### Electron affinity, band gap and mean nearest-neighbour distance for a set of films that contain phosphorus

The table below lists electron affinity, band gap and mean nearest-neighbour distance for 8 films that contain phosphorus. All values were calculated at the r2SCAN level with VASP 6.6.1.

```json
[
  {"crystal": "Al4SbAsP2(11-20)", "crystal structure": "R3m", "film": "6.1 Å", "electron affinity (eV)": 4.996, "band gap (eV)": 0.3, "mean nearest-neighbour distance (Å)": 2.391},
  {"crystal": "AlGa2InP4(010)", "crystal structure": "Cm", "film": "9.8 Å", "electron affinity (eV)": 3.768, "band gap (eV)": 1.9, "mean nearest-neighbour distance (Å)": 2.358},
  {"crystal": "Al2GaAsP2(010)", "crystal structure": "Imm2", "film": "5.9 Å", "electron affinity (eV)": 5.004, "band gap (eV)": 0.7, "mean nearest-neighbour distance (Å)": 2.361},
  {"crystal": "In5Sb3P2(100)", "crystal structure": "Imm2", "film": "8.9 Å", "electron affinity (eV)": 3.746, "band gap (eV)": 1.3, "mean nearest-neighbour distance (Å)": 2.627},
  {"crystal": "Al3GaIn2As3P3(010)", "crystal structure": "Cm", "film": "12.1 Å", "electron affinity (eV)": 3.989, "band gap (eV)": 1.5, "mean nearest-neighbour distance (Å)": 2.400},
  {"crystal": "Ga5As2P3(100)", "crystal structure": "C2", "film": "8.7 Å", "electron affinity (eV)": 3.755, "band gap (eV)": 1.2, "mean nearest-neighbour distance (Å)": 2.423},
  {"crystal": "BP(110)", "crystal structure": "zinc blende", "film": "19.2 Å", "electron affinity (eV)": 5.053, "band gap (eV)": 0.6, "mean nearest-neighbour distance (Å)": 1.945},
  {"crystal": "SrCaPCl(110)", "crystal structure": "P4/mmm", "film": "6.1 Å", "electron affinity (eV)": 2.203, "band gap (eV)": 1.5, "mean nearest-neighbour distance (Å)": 2.879}
]
```

The mean nearest-neighbour distance ranges from 1.945 Å for BP(110) to 2.879 Å for SrCaPCl(110). In general, the mean nearest-neighbour distance is smaller where the electron affinity is larger. The relation is a tendency, not a rule. Al4SbAsP2(11-20) and AlGa2InP4(010) do not follow this tendency. Al4SbAsP2(11-20) has the larger electron affinity (4.996 eV against 3.768 eV), but its mean nearest-neighbour distance (2.391 Å) is larger than that of AlGa2InP4(010) (2.358 Å).